### Aluminium-doped crystals: density of states near the Fermi level and substitution energy

For 10 aluminium-doped crystals, we calculated the density of states near the Fermi level and substitution energy. The calculations used PBEsol and were carried out in CP2K 2026.2.

| crystal | crystal structure | defect | DOS within 0.4 eV of the Fermi level (states/eV per atom) | substitution energy (eV) |
|---|---|---|---|---|
| Si5Sn3 | P1 | Al-doped, cell of 32 atoms | 0.1 | −0.512 |
| PdGe | Pnma | Al-doped, cell of 32 atoms | 0.3 | −0.668 |
| WSiGe | P4/mmm | Al-doped, cell of 24 atoms | 0.2 | −0.535 |
| MgSc2Ga2 | P4/mbm | Al-doped, cell of 30 atoms | 0.6 | −0.328 |
| Pt2MoSi3 | Pmc2_1 | Al-doped, cell of 24 atoms | 0.2 | −0.241 |
| ZrTiSi2Ge2 | C2 | Al-doped, cell of 36 atoms | 0.4 | 0.396 |
| Ti3IrSi4 | Pm | Al-doped, cell of 32 atoms | 0.6 | 0.758 |
| Ge | Ia-3 | Al-doped, cell of 32 atoms | 0.2 | 0.075 |
| YSc2N3 | P-3m1 | Al-doped, cell of 24 atoms | 0.0 | 2.584 |
| Ba3LiN | P6_3/mmc | Al-doped, cell of 30 atoms | 0.7 | 0.072 |

The density of states near the Fermi level spans a range from 0.0 states/eV per atom for Al-doped YSc2N3 to 0.7 states/eV per atom for Al-doped Ba3LiN. There is no clear link between the substitution energy and the density of states near the Fermi level in these crystals. These are neutral defects. The energies take the pure elements as the source and sink of atoms.